What follows are 10 crystals of space group I-4m2 with their volume per atom, bulk modulus and elastic constant C13. Every value comes from our own PBE calculations in VASP. Keep in mind that volumes from PBE are usually slightly larger than measured ones, which makes the densities slightly too low.

| crystal | volume per atom (Å³) | bulk modulus (GPa) | C13 (GPa) |
|---|---|---|---|
| GaIn2Sb3 | 34.3 | 38.96 | 29.1 |
| Cd2HgTe3 | 36.5 | 34.80 | 29.4 |
| AlGa4Sb5 | 30.1 | 45.26 | 31.6 |
| MgCd4TeS4 | 27.2 | 49.54 | 42.9 |
| Cd4HgS5 | 26.3 | 53.25 | 46.9 |
| Al3As2P | 22.6 | 72.26 | 52.9 |
| Al3As2N | 18.2 | 89.24 | 66.5 |
| LaNbSi2O8 | 12.1 | 168.17 | 114.8 |
| YNbSi2O8 | 11.3 | 191.00 | 125.6 |
| ScNbSi2O8 | 10.6 | 207.32 | 142.5 |

If you sort by elastic constant C13, you will see the volume per atom fall as the elastic constant C13 rises for most of the crystals, though not for every one. For Cd2HgTe3 and GaIn2Sb3 the rule breaks down. The elastic constant C13 is 29.4 GPa for Cd2HgTe3 and 29.1 GPa for GaIn2Sb3, while the volume per atom is 36.5 Å³ for Cd2HgTe3 and 34.3 Å³ for GaIn2Sb3, so the volume per atom of Cd2HgTe3 is larger.

Of all the entries, ScNbSi2O8 has the highest elastic constant C13, at 142.5 GPa, and GaIn2Sb3 has the lowest, at 29.1 GPa. For ScNbSi2O8 142.5 GPa, YNbSi2O8 125.6 GPa, LaNbSi2O8 114.8 GPa, where one element steps down its group, the elastic constant C13 drops steadily from one member to the next.